Listing of change in volume per atom, maximum gap near the Fermi level and distance to the site's neighbours for point defects in crystals that contain zinc

All values below come from HISS calculations in the unnamed code and give the change in volume per atom, maximum gap near the Fermi level and distance to the site's neighbours of 10 point defects in crystals that contain zinc.

| crystal | crystal structure | defect | change in volume (%) | max. gap near the Fermi level (eV) | mean distance to neighbours (Å) |
|---|---|---|---|---|---|
| TiZnO3 | R-3 | 25% Cd | 3.47 | 5.6 | 2.2746 |
| ZnTe | wurtzite | Pb-doped, cell of 36 atoms | 3.01 | 1.8 | 3.0375 |
| Ca3Zn2Cu2P4 | P-3m1 | Sb-doped, cell of 33 atoms | 2.73 | 0.8 | 2.5207 |
| ZnGa2S4 | P-42m | Cd-doped, cell of 28 atoms | 2.19 | 3.7 | 2.4930 |
| ZnGeAs2 | I-42d | Sn-doped, cell of 32 atoms | 1.50 | 1.4 | 2.5660 |
| Zn2Sn2SbAs3 | C2 | Cd-doped, cell of 32 atoms | 1.34 | 0.8 | 2.6497 |
| ZnGeSb2 | I-42d | Cd-doped, cell of 32 atoms | 1.25 | 0.8 | 2.7511 |
| Cu2ZnSnS4 | I-42m | Fe-doped, cell of 32 atoms | 0.32 | 1.9 | 2.3649 |
| ZnSnAs2 | I-42d | Si-doped, cell of 32 atoms | −1.94 | 1.3 | 2.3859 |
| InGaZnO4 | R3m | Co-doped, cell of 28 atoms | −3.52 | 4.4 | 1.9728 |

The distance to the site's neighbours is largest for Pb-doped ZnTe, at 3.0375 Å, and smallest for Co-doped InGaZnO4, at 1.9728 Å. As a rule, where the distance to the site's neighbours is larger, the maximum gap near the Fermi level is smaller. Exceptions exist, among them Pb-doped ZnTe and Sb-doped Ca3Zn2Cu2P4. The distance to the site's neighbours of Pb-doped ZnTe is larger (3.0375 Å versus 2.5207 Å), while its maximum gap near the Fermi level is larger (1.8 eV versus 0.8 eV). The distance to the site's neighbours hardly separates Sb-doped Ca3Zn2Cu2P4 (2.5207 Å) from Cd-doped ZnGa2S4 (2.4930 Å), yet the maximum gap near the Fermi level does: 0.8 eV for the first, 3.7 eV for the second.